# Calculated mean nearest-neighbour distance, effective hole mass, band gap and effective electron mass for crystals that contain zinc

The mean nearest-neighbour distance, effective hole mass, band gap and effective electron mass of 10 crystals that contain zinc were computed at the LAK level with VASP 6.6.1. The table below collects the results.

| crystal | structure | mean nearest-neighbour distance (Å) | hole mass (mₑ) | band gap (eV) | electron mass (mₑ) |
|---|---|---|---|---|---|
| Zn2TeSe | R3m | 2.5453 | 0.265 | 1.17 | 0.138 |
| MgZn3Se4 | Pmm2 | 2.5026 | 0.384 | 2.44 | 0.167 |
| Zn2SeS | P-4m2 | 2.4037 | 0.412 | 2.44 | 0.175 |
| Zn2SeS | P3m1 | 2.3979 | 0.422 | 2.33 | 0.188 |
| Zn3CdSeS3 | Amm2 | 2.4211 | 0.464 | 1.86 | 0.190 |
| ZnS | P6_3mc | 2.3619 | 0.484 | 3.03 | 0.214 |
| Sc2ZnSnN4 | Pm | 2.0743 | 2.368 | 1.40 | 0.224 |
| ZnSiN2 | P3m1 | 1.7829 | 0.813 | 1.38 | 0.273 |
| ScZnInO4 | R3m | 2.0533 | 2.014 | 2.38 | 0.290 |
| BaZnNF | P4/nmm | 2.3905 | 0.964 | 2.09 | 0.327 |

As a tendency, the effective electron mass was larger for crystals with a larger effective hole mass. Sc2ZnSnN4 and BaZnNF did not follow this tendency. Sc2ZnSnN4 had the larger effective hole mass of the two (2.368 mₑ against 0.964 mₑ), but its effective electron mass of 0.224 mₑ was smaller than the 0.327 mₑ of BaZnNF.